Crystals that contain cobalt and their calculated mean nearest-neighbour distance, degree of spin polarisation near the Fermi level and maximum atomic spin moment

The table lists the mean nearest-neighbour distance, degree of spin polarisation near the Fermi level and maximum atomic spin moment of 10 crystals that contain cobalt, as calculated with r2SCAN in VASP 6.6.1.

| crystal | structure | mean nearest-neighbour distance (Å) | degree of spin polarisation (%) | max. spin moment of an atom (μB) |
|---|---|---|---|---|
| CoNiSi | half-Heusler | 2.3136 | 63 | 1.66 |
| AlCo2Ru | Heusler | 2.5223 | 23 | 1.70 |
| Co7Pt | Fm-3m | 2.5392 | 67 | 1.98 |
| Co2Rh | CdI2 type | 2.5083 | 69 | 2.02 |
| CoCuRhIr | P3m1 | 2.5781 | 18 | 2.14 |
| Fe7Co | Im-3m | 2.4670 | 63 | 2.73 |
| Fe4Co2SiGe | P-4m2 | 2.4283 | 28 | 2.83 |
| Fe2CoSn | F-43m | 2.5868 | 58 | 2.91 |
| Mn2AlCo4Ge | P4/mmm | 2.4529 | 61 | 3.10 |
| MnFeCo2Ni4 | Pmm2 | 2.4768 | 55 | 3.59 |

The mean nearest-neighbour distance and the degree of spin polarisation near the Fermi level do not appear to be related in any clear way here.